Crystals that contain magnesium: minimum direct gap and effective electron mass

In the following table, 6 crystals that contain magnesium are compared by their minimum direct gap and effective electron mass. These values come from calculations with revPBE in VASP.

```
crystal,minimum direct gap (eV),electron mass (mₑ)
Sr3MgNb2O9 (P-3m1),3.0,0.725
MgNb2Pb3O9 (P-3m1),2.7,0.345
Mg2PbSe2S (P-3m1),1.6,0.337
MgPb2SeS2 (P3m1),0.9,0.285
Mg4TeS3 (Cm),2.0,0.262
MgCd3Se4 (Amm2),0.9,0.099
```

As a rough trend, the effective electron mass is larger for crystals whose minimum direct gap is larger. Mg4TeS3 and Mg2PbSe2S go against this tendency. Mg4TeS3 has the larger minimum direct gap of the two (2.0 eV against 1.6 eV), but its effective electron mass (0.262 mₑ) is smaller than that of Mg2PbSe2S (0.337 mₑ). A mean effective electron mass of 0.240 mₑ is found for the 3 crystals that contain selenium, while the other crystals have a mean of 0.444 mₑ.